## Computed density of states near the Fermi level and maximum atomic spin moment for crystals of two elements

Listed below are 13 crystals of two elements with their density of states near the Fermi level and maximum atomic spin moment, all calculated with PBE using CP2K. The geometries used here come from an earlier relaxation with PBEsol.

| crystal | structure | DOS within 0.2 eV of the Fermi level (states/eV per atom) | max. spin moment of an atom (μB) |
|---|---|---|---|
| GaFe3 | Cu3Au type | 0.427 | 2.39 |
| MnSn2 | I4/mcm | 0.493 | 2.62 |
| FeW3 | Fm-3m | 0.540 | 2.00 |
| CrAs | NiAs type | 0.552 | 2.88 |
| FePd | P4/mmm | 0.625 | 3.03 |
| Fe3Ge | Cu3Au type | 0.687 | 2.26 |
| Fe3Ni5 | Pm | 0.909 | 2.77 |
| CoPt | NiAs type | 0.977 | 2.00 |
| CoPd | NiAs type | 0.995 | 2.03 |
| MoO2 | I4_1/amd | 1.184 | 0.00 |
| TiAu | CsCl type | 1.253 | 0.85 |
| Ni2Pd | CdI2 type | 1.538 | 0.75 |
| NiPt3 | C2/c | 2.025 | 0.00 |

The values of density of states near the Fermi level span from 2.025 states/eV per atom for NiPt3 down to 0.427 states/eV per atom for GaFe3. A larger maximum atomic spin moment mostly goes with a lower density of states near the Fermi level in this table. FePd and GaFe3 are one exception to this tendency: FePd has the larger maximum atomic spin moment (3.03 μB against 2.39 μB), yet its density of states near the Fermi level is higher (0.625 states/eV per atom against 0.427 states/eV per atom). For the 3 crystals that contain nickel, the mean density of states near the Fermi level is 1.491 states/eV per atom, against 0.773 states/eV per atom for the rest.